### Table of volumes per atom for crystals that contain titanium

This table reports calculated volumes per atom for 13 crystals that contain titanium. The calculations were made with r2SCAN in the unnamed code. The mean atomic mass in the table is not a result of the calculations but follows from the chemical formula.

```
crystal             mean atomic mass (u)  volume per atom (Å³)
Ti2C3 (P-3m1)                         26                   9.0
K2TiF6 (P-3m1)                        27                  14.4
TiB (rock salt)                       29                  11.6
TiSi3 (Cu3Au type)                    33                  13.8
Ti3C (I4/mmm)                         39                  12.9
BaTiO3 (Amm2)                         47                  13.0
TiNi (CsCl type)                      53                  13.3
TiCo (R-3m)                           53                  13.3
TiSe (Pnma)                           63                  17.5
Ti3Pt (Pm-3n)                         85                  15.9
TiTeSe (P3m1)                         85                  26.0
TiTe2 (P4_2/nmc)                     101                  27.5
TiPt3 (Cu3Au type)                   158                  15.1
```

A larger volume per atom usually goes together with a higher mean atomic mass in this table. The tendency does not hold for K2TiF6 and BaTiO3. The volume per atom is 14.4 Å³ for K2TiF6 and 13.0 Å³ for BaTiO3, so it is larger for K2TiF6, whereas the mean atomic mass of K2TiF6 (27 u) is lower than that of BaTiO3 (47 u). TiTeSe and TiPt3 form another exception. In my results the volume per atom of TiTeSe is 26.0 Å³ and that of TiPt3 is 15.1 Å³, making it the larger volume per atom of the two. The mean atomic mass of TiTeSe, however, is 85 u, which is lower than the 158 u found for TiPt3.